Computed maximum atomic spin moment and band gap, crystals that contain nickel

Given: the maximum atomic spin moment and band gap of 6 crystals that contain nickel, as calculated with LDA in GPAW 26.7.0. The structures had been relaxed beforehand with a different method, PBE+D3(BJ). The mean atomic mass follows directly from the formula and is not a calculated value.

```json
[
  {"crystal": "NiCl2", "structure": "R-3m", "mean atomic mass (u)": 43.20, "max. spin moment of an atom (μB)": 1.415, "band gap (eV)": 0.569},
  {"crystal": "TiNiCl6", "structure": "R3", "mean atomic mass (u)": 39.91, "max. spin moment of an atom (μB)": 1.373, "band gap (eV)": 0.971},
  {"crystal": "NiBr2", "structure": "R-3m", "mean atomic mass (u)": 72.83, "max. spin moment of an atom (μB)": 1.341, "band gap (eV)": 0.217},
  {"crystal": "NiI2", "structure": "R-3m", "mean atomic mass (u)": 104.16, "max. spin moment of an atom (μB)": 1.132, "band gap (eV)": 0.000},
  {"crystal": "NiRuCl6", "structure": "C2", "mean atomic mass (u)": 46.56, "max. spin moment of an atom (μB)": 0.988, "band gap (eV)": 0.000},
  {"crystal": "NiIrCl6", "structure": "C2", "mean atomic mass (u)": 57.95, "max. spin moment of an atom (μB)": 0.957, "band gap (eV)": 0.000}
]
```

Where the maximum atomic spin moment is larger, the band gap tends to be larger as well. NiCl2 and TiNiCl6 go against it. Although the maximum atomic spin moment of NiCl2 (1.415 μB) is larger than that of TiNiCl6 (1.373 μB), its band gap (0.569 eV) is smaller than the 0.971 eV of TiNiCl6. Across NiCl2 0.569 eV, NiBr2 0.217 eV, NiI2 0.000 eV, where one element moves down its group, the band gap drops step by step.